Computed birefringence, band gap and refractive index of crystals that contain potassium

We calculated birefringence, band gap and refractive index for 7 crystals that contain potassium with LDA in Quantum ESPRESSO 7.5, and the results are collected in the table below. The crystal structures had been relaxed beforehand with PBEsol. The mean atomic mass column is worked out from the formula and is not an output of the calculations.

| crystal | birefringence, extraordinary less ordinary index | band gap (eV) | long-wavelength refractive index | mean atomic mass (u) |
|---|---|---|---|---|
| CsKCd2Cl6 (Fm-3m) | 0.000 | 1.48 | 1.885 | 60.95 |
| KNbO3 (R3m) | -0.087 | 2.12 | 2.353 | 36.00 |
| CsKHCl (P4mm) | -0.039 | 2.58 | 1.641 | 52.12 |
| KH (rock salt) | 0.000 | 3.06 | 1.710 | 20.05 |
| K2ICl (P4/mmm) | -0.013 | 3.95 | 1.638 | 60.14 |
| KCl (rock salt) | 0.000 | 4.81 | 1.556 | 37.27 |
| CsKH2F4 (I422) | -0.011 | 6.20 | 1.434 | 31.25 |

Knowing the birefringence of a crystal here tells you little about its refractive index.